Calculations with PBE+D3(BJ) in Quantum ESPRESSO 7.5 gave the density, band gap and lattice parameter a of 8 crystals of space group P3m1 that contain chlorine shown in the table. Mean atomic masses are obtained from the formulas and are independent of the calculations.

```
crystal    density (g/cm³)  mean atomic mass (u)  band gap (eV)  a (Å)
Hg2PCl               6.829                 116.9            0.0  4.305
Ag4I3Cl              5.987                 106.0            1.1  4.402
InAuAsCl             6.019                 105.5            0.0  4.319
SnSbCl               5.100                  92.0            0.0  4.344
CuSbI2Cl2            5.083                  85.0            0.0  4.141
Cd2PCl               4.367                  72.8            0.0  4.315
CuSbPCl              5.143                  62.9            0.4  3.721
Zn2PCl               3.701                  49.3            0.0  3.960
```

Lattice parameter a and mean atomic mass tend to rise together across the table. SnSbCl departs from the tendency relative to Hg2PCl: lattice parameter a 4.344 Å against 4.305 Å, mean atomic mass 92.0 u against 116.9 u. Its mean atomic mass is thus lower although its lattice parameter a is larger. Lattice parameter a: maximum 4.402 Å for Ag4I3Cl, minimum 3.721 Å for CuSbPCl. Lattice parameter a is almost equal for Hg2PCl (4.305 Å) and Cd2PCl (4.315 Å), whereas mean atomic mass is 116.9 u and 72.8 u respectively. Mean lattice parameter a: 4.075 Å for the 4 crystals that contain phosphorus, 4.301 Å for the rest.